This table holds band gap on the k-point mesh, formation energy, net spin moment per atom and volume per atom of 10 crystals of space group C2/m. None of it is measured. I calculated everything with PBE+U in VASP 6.6.1. A gap below 0.1 eV counts as zero. Not all of these crystals are known to be makeable. Some are only hypothetical, and calculations like these do not settle the question.

```
crystal	gap on the k-point mesh (eV)	formation energy (eV/atom)	net moment per atom (μB)	volume per atom (Å³)
VMn3Sn2O8	0.0	-1.93	0.2	13.05
Ti4Mn2O9F2	2.4	-3.18	0.0	12.48
SrCr2O5	0.2	-2.36	0.5	12.15
Rb4Fe2NiO6	1.8	-1.51	0.5	19.34
Cr2TlCoO6	1.2	-1.73	0.0	12.32
RbK7Mn2O6	0.3	-1.47	0.0	23.31
LuMn6FeO12	0.0	-2.15	1.4	10.52
Mg3Mn3CrO8	0.0	-2.44	0.1	10.72
VWBiO6	1.7	-2.07	0.2	13.72
CsKCr4O9	0.2	-2.00	0.5	14.22
```

The formation energy ranges from −3.18 eV/atom for Ti4Mn2O9F2 to −1.47 eV/atom for RbK7Mn2O6. The formation energy and the volume per atom tend to rise together in this table. One exception: Cr2TlCoO6 has a higher formation energy than VWBiO6, −1.73 eV/atom against −2.07 eV/atom, but its volume per atom is smaller, 12.32 Å³ against 13.72 Å³.